# Calculated band gap and effective hole mass of crystals of space group I4mm

For 11 crystals of space group I4mm, we calculated band gap and effective hole mass with PBE, using GPAW 26.7.0. The results are given in the following table.

| crystal | band gap (eV) | hole mass (mₑ) |
|---|---|---|
| ScBiTeO2 | 0.6 | 0.308 |
| In4Tl4I3Br4Cl | 1.6 | 0.405 |
| In4Tl4IBr4Cl3 | 1.7 | 0.439 |
| ScBiSeO2 | 1.2 | 0.471 |
| LaAlPbO4 | 2.4 | 0.661 |
| TiSnPb2O6 | 2.2 | 0.719 |
| Zr2HfSnPb4O12 | 2.3 | 0.750 |
| SrTi2PbO6 | 2.0 | 0.911 |
| LuMgAlO4 | 1.3 | 1.196 |
| LuMgScO4 | 2.7 | 1.216 |
| LaLuMgO4 | 3.0 | 2.277 |

There is a general tendency for the band gap to be larger in crystals whose effective hole mass is larger. Against this trend, LuMgAlO4 has a larger effective hole mass than LaAlPbO4 (1.196 mₑ versus 0.661 mₑ), and still the band gap of LuMgAlO4 is smaller: 1.3 eV against 2.4 eV. At the upper end of the effective hole mass column stands LaLuMgO4 with 2.277 mₑ. At the lower end stands ScBiTeO2 with 0.308 mₑ. It is common for PBE to give band gaps that are smaller than those measured.